**Crystals of space group I4/mmm: net spin moment per atom and formation energy**

The table lists net spin moment per atom and formation energy for 15 crystals of space group I4/mmm, calculated with r2SCAN in GPAW. Unlike the other columns, the mean atomic mass comes from the formula and was not calculated.

```
crystal	mean atomic mass (u)	net moment per atom (μB)	formation energy (eV/atom)
Ni4Ir5	132.87	0.58	0.074
Fe12CoNiPt2	73.62	2.39	-0.130
LuMn2Si2	68.20	0.87	-0.624
CaCo2As2	61.56	0.33	-0.602
Co5Ni4	58.83	1.32	-0.016
Mn3GaCo4	58.78	1.51	-0.178
In2NiF4	52.05	0.29	-1.907
In2FeF4	51.64	0.58	-1.901
MnIn2F4	51.51	0.71	-2.145
CrIn2F4	51.09	0.53	-2.097
Ba2NiF6	49.70	0.22	-3.517
Ba2FeF6	49.39	0.44	-3.539
Sr2VO4	41.45	0.14	-3.016
Li6VBr4Cl4	36.93	0.20	-1.864
Sc5MnAl2C2	35.77	0.35	-0.623
```

There is a tendency for the net spin moment per atom to be larger in crystals whose mean atomic mass is higher. Compare CaCo2As2 with MnIn2F4. With 61.56 u, CaCo2As2 has a higher mean atomic mass than MnIn2F4 (51.51 u), and still its net spin moment per atom of 0.33 μB is smaller than that of MnIn2F4, which is 0.71 μB. Of all entries, Fe12CoNiPt2 has the largest net spin moment per atom (2.39 μB) and Sr2VO4 the smallest net spin moment per atom (0.14 μB).